The following table collects the gap between filled and empty levels and outward shift of the neighbours for 16 tellurium vacancies in crystals that contain tellurium. Every entry comes from a calculation with PBE in the unnamed plane-wave code.

| crystal | crystal structure | defect | gap between filled and empty levels (eV) | mean outward shift of neighbours (Å) |
|---|---|---|---|---|
| Al3Ga2InTe6 | – | Te vacancy (next to 3 Al), sheet, cell of 35 atoms | 0.649 | -0.36 |
| Zn2TeSe | P3m1 | Te vacancy, cell of 35 atoms | 0.783 | -0.34 |
| MgZn2CdTe4 | P-4m2 | Te vacancy (next to 2 Mg and 2 Zn), cell of 31 atoms | 1.324 | -0.23 |
| Bi3SbTe6 | – | Te vacancy (site 3 of 6), sheet, cell of 19 atoms | 0.208 | -0.12 |
| MgCd4Te4S | Cm | Te vacancy (site 2 of 4), cell of 29 atoms | 1.293 | -0.11 |
| CdTe | zinc blende | Te vacancy, cell of 31 atoms | 1.039 | -0.09 |
| Bi2Sb2Te5Se | Cm | Te vacancy (site 3 of 5), cell of 29 atoms | 0.370 | -0.08 |
| Be3CdTe2S2 | R3m | Te vacancy (site 2 of 2), cell of 31 atoms | 0.341 | -0.08 |
| ZrTe5 | – | Te vacancy (next to 4 Te and 2 Zr), sheet, cell of 35 atoms | 0.000 | -0.08 |
| Zr3Te2S | R32 | Te vacancy, cell of 23 atoms | 0.000 | -0.07 |
| Cs3TeF | Pm-3m | Te vacancy, cell of 34 atoms | 0.502 | 0.08 |
| CrAgTe2 | R3m | Te vacancy (4-fold site), cell of 27 atoms | 0.000 | 0.11 |
| MgTe | rock salt | Te vacancy, cell of 53 atoms | 0.000 | 0.16 |
| Sc3BiTe3Se2S | – | Te vacancy (next to 3 Sc), sheet, cell of 19 atoms | 0.000 | 0.27 |
| CdCu2GeTe4 | C2 | Te vacancy (site 1 of 2), +0.75% biaxial strain in the (110) plane, cell of 31 atoms | 0.000 | 0.38 |
| Li2ZrTeO6 | R3 | Te vacancy, cell of 39 atoms | 0.336 | 0.38 |

- Among the crystals, 3 contain magnesium. Their gap between filled and empty levels averages 0.872 eV, and that of the other crystals averages 0.325 eV.
- Comparing the columns, crystals with a larger outward shift of the neighbours mostly have a smaller gap between filled and empty levels.
- A departure from this is found for the Te vacancy in Li2ZrTeO6 and the Te vacancy in ZrTe5. Although the outward shift of the neighbours of the Te vacancy in Li2ZrTeO6 is larger (0.38 Å versus -0.08 Å), its gap between filled and empty levels is larger (0.336 eV versus 0.000 eV).